### Maximum zone-centre phonon frequency without LO shift and mean nearest-neighbour distance for a set of crystals that contain bismuth

The following 9 crystals that contain bismuth were calculated with r2SCAN in the unnamed code, and the table gives their maximum zone-centre phonon frequency without LO shift and mean nearest-neighbour distance.

| crystal | max. phonon at Γ, no LO shift (cm⁻¹) | mean nearest-neighbour distance (Å) |
|---|---|---|
| ScBiO3 (R-3c) | 679 | 2.1358 |
| AlGa3Bi2As2 (Cm) | 347 | 2.5337 |
| AlIn2BiAs2 (Cm) | 340 | 2.5828 |
| Sr2Ca2Bi2O (Imm2) | 331 | 2.8006 |
| AlGaBi2 (P-4m2) | 293 | 2.7544 |
| TaNbBi2 (Imm2) | 206 | 2.8695 |
| In4BiSb3 (P-43m) | 168 | 2.8544 |
| In4BiSb3 (I4mm) | 157 | 2.9947 |
| Au3Bi (Fm-3m) | 72 | 2.9929 |

A larger mean nearest-neighbour distance mostly goes with a lower maximum zone-centre phonon frequency without LO shift in this set. A counterexample is Sr2Ca2Bi2O against AlGaBi2: its mean nearest-neighbour distance is larger (2.8006 Å against 2.7544 Å), but its maximum zone-centre phonon frequency without LO shift of 331 cm⁻¹ is higher than the 293 cm⁻¹ of AlGaBi2. Of the crystals listed, In4BiSb3 (I4mm) has the largest mean nearest-neighbour distance, at 2.9947 Å, and ScBiO3 the smallest, at 2.1358 Å. It is not shown here that all of these crystals are obtainable. Several may exist only on paper.